**Crystals of space group Cmc2_1: minimum optical phonon frequency and Young's modulus**

Given: the minimum optical phonon frequency and Young's modulus of 14 crystals of space group Cmc2_1, as calculated with MACE-MPA-0 in MACE.

```
crystal    min. optical phonon at Γ (cm⁻¹)  Young's modulus (GPa)
Ba2CaAs2                                50                     36
Ba2PbAs2                                37                     37
BaCa2Bi2                                43                     40
LaTaTe4                                 14                     41
BaCa2Sb2                                51                     45
Ba2MgAs2                                53                     46
Zn2CdTe3                                37                     47
Sr2YInSe5                               39                     51
BaCa2P2                                 54                     51
Ge2N2O                                 125                    126
Al3PN2                                 156                    166
Mg3Ge2O7                                74                    232
ZrTa3Si4                                56                    243
WMo2N3                                 111                    562
```

The Young's modulus ranges from 36 GPa for Ba2CaAs2 to 562 GPa for WMo2N3. Where the minimum optical phonon frequency is higher, the Young's modulus tends to be higher as well. Compare Ba2CaAs2 and Zn2CdTe3: Ba2CaAs2 has the higher minimum optical phonon frequency (50 cm⁻¹, 37 cm⁻¹), but the lower Young's modulus (36 GPa, 47 GPa). The 3 crystals that contain nitrogen have a mean Young's modulus of 285 GPa, the others one of 79 GPa.